I've put the density and volume per atom of 13 crystals of space group I4/mmm into the table below. The figures come from MACE-MPA-0 calculations run in MACE. I worked out the mean atomic mass from each formula, so it isn't a product of the calculations. Whether all of these crystals can be made is not something calculations like these can settle. Some of them exist only on paper.

```
crystal	mean atomic mass (u)	density (g/cm³)	volume per atom (Å³)
ZrTa7C8	90.9	13.28	11.37
Hf2TiC2O	74.1	10.59	11.62
Hf4CN3	96.0	13.55	11.77
Ca4TaNbAl2O12	34.0	4.72	11.95
Ta2NbCo12W	84.1	11.57	12.07
AlCd2Cu5	71.2	8.24	14.35
ZrV2Si2	49.9	5.44	15.23
K2NiF4	30.4	3.19	15.83
Na12I2BrClO4	35.5	2.82	20.88
Sr2HgN2	80.8	6.40	20.95
NaGa4	60.4	4.78	20.95
Y4Sb2O	87.9	5.99	24.36
K3Cd2Cl7	49.2	2.68	30.48
```

The volume per atom is largest for K3Cd2Cl7, at 30.48 Å³, and smallest for ZrTa7C8, at 11.37 Å³. There is a general tendency for the volume per atom to be smaller where the density is higher. Take Sr2HgN2 and Ca4TaNbAl2O12, which do not fit: the density of Sr2HgN2 is higher (6.40 g/cm³, against 4.72 g/cm³ for Ca4TaNbAl2O12), whilst its volume per atom is larger (20.95 Å³, against 11.95 Å³). Sr2HgN2 takes up more room per atom than Ca4TaNbAl2O12 and yet is denser. That is entirely down to its heavier atoms, with a mean atomic mass of 80.8 u against 34.0 u. Compare Ca4TaNbAl2O12 and NaGa4: nearly equal in density (4.72 g/cm³, 4.78 g/cm³), yet clearly apart in volume per atom (11.95 Å³, 20.95 Å³).